Below are 16 crystals that contain tellurium. The volume per atom and density in the table come from PET-OMat-S calculations run in UPET. The calculations do not produce the mean atomic mass. It is taken from the formula.

```
crystal             volume per atom (Å³)  mean atomic mass (u)  density (g/cm³)
Pb4TeS3 (Pm-3m)                     29.4                   132             7.43
Cd3TeSe2 (P6_3mc)                   32.0                   104             5.39
Ga2Te3 (Cc)                         33.1                   104             5.24
LiAlTe2 (P3m1)                      27.0                    72             4.44
WMoTeO9 (P-3m1)                     14.0                    46             5.45
Cd6Te4SeS (Cm)                      33.4                   108             5.37
Mg3Cd3Te5Se (P3m1)                  34.2                    94             4.57
InPb4Te5 (I4/mmm)                   34.7                   158             7.57
Cd4TeSeS2 (P-4m2)                   29.5                    90             5.08
Y2Pt2SiTe (R3m)                     23.2                   121             8.65
GaInTe2 (I222)                      31.3                   110             5.84
Hg3TeSeS (P3m1)                     31.5                   140             7.38
Hg8Te3SeS4 (P3m1)                   31.1                   137             7.32
GaCuTe2 (P4/mmm)                    23.1                    97             6.97
Zn5TeSe4 (I-4m2)                    24.8                    77             5.16
Sn2Te6C (C222)                      45.2                   113             4.15
```

Of all entries, Y2Pt2SiTe has the highest density (8.65 g/cm³), while the density of Sn2Te6C is lowest (4.15 g/cm³). There is a tendency for the density to be higher where the mean atomic mass is higher. Sn2Te6C has a higher mean atomic mass than WMoTeO9 (113 u vs. 46 u), yet the density of Sn2Te6C is lower: 4.15 g/cm³ vs. 5.45 g/cm³. Although the atoms in Sn2Te6C are heavier, Sn2Te6C has the lower density because they take up more room, 45.2 Å³ per atom compared with 14.0 Å³ for WMoTeO9. Since density is mean atomic mass over volume per atom, that accounts for it fully. Split the table into the 4 crystals that contain cadmium and the others: the mean density is 5.10 g/cm³ for the first group and 6.30 g/cm³ for the second.